### A comparison of lattice parameter b and shear modulus in crystals of space group C2 that contain fluorine

For each of 11 crystals of space group C2 that contain fluorine, the lattice parameter b and shear modulus given in the table were obtained from PET-MAD-S 1.6 calculations carried out with UPET 0.3.1.

| crystal | b (Å) | shear modulus (GPa) |
|---|---|---|
| Ga4N3F3 | 4.79 | 68 |
| Al4N3F3 | 4.58 | 85 |
| Y4N3F3 | 5.48 | 34 |
| In4N3F3 | 5.24 | 50 |
| Sc2In2P3F3 | 5.94 | 19 |
| Sc4N3F3 | 5.14 | 53 |
| Ga4As3F3 | 5.94 | 25 |
| Ga4P3F3 | 5.74 | 29 |
| GeSn3F8 | 7.15 | 7 |
| Ge3SnF8 | 7.05 | 7 |
| Re2N3F3 | 5.14 | 52 |

Moving down the group for the element that varies gives Al4N3F3 85 GPa, Ga4N3F3 68 GPa, In4N3F3 50 GPa, with a decrease in shear modulus at every step. The data suggest an inverse tendency: where the shear modulus is higher, the lattice parameter b is usually smaller. The mean shear modulus is 57 GPa for the 6 entries that contain nitrogen and 17 GPa for all other entries.